The elastic constant C11, longitudinal speed of sound and transverse speed of sound reported here for 10 crystals that contain cobalt are calculated values. They were obtained with UPET 0.3.1, using PET-OMat-S.

```
crystal              C11 (GPa)  longitudinal speed of sound (km/s)  transverse speed of sound (km/s)
Co2Ni2SiGe (P3m1)        311.3                               5.583                               2.3
Mg2Co3Ni3C2 (P-4m2)      342.4                               6.672                               3.5
MnCo6O8 (Fm-3m)          223.8                               6.312                               3.3
CoAg2Sn2 (P-6m2)         143.7                               4.028                               2.1
CoIr2Si6 (P-3m1)         226.6                               5.492                               2.4
Li2MnCoAs2 (P-4m2)       120.7                               4.525                               2.6
Fe5Co4Pd (P4/m)          259.7                               5.283                               2.4
Co2AgRh (P3m1)           278.3                               4.939                               2.5
Al4GaCo5 (P4/mmm)        246.0                               6.658                               3.7
CdCoC2S6 (R-3)           124.1                               4.845                               2.5
```

The highest longitudinal speed of sound in the table is found for Mg2Co3Ni3C2, at 6.672 km/s, and the lowest for CoAg2Sn2, at 4.028 km/s. In general, a higher elastic constant C11 is accompanied by a higher longitudinal speed of sound. One deviation from the trend is found when Co2AgRh is compared with MnCo6O8: with a higher elastic constant C11 (278.3 GPa against 223.8 GPa), Co2AgRh nevertheless has a longitudinal speed of sound that is lower (4.939 km/s against 6.312 km/s).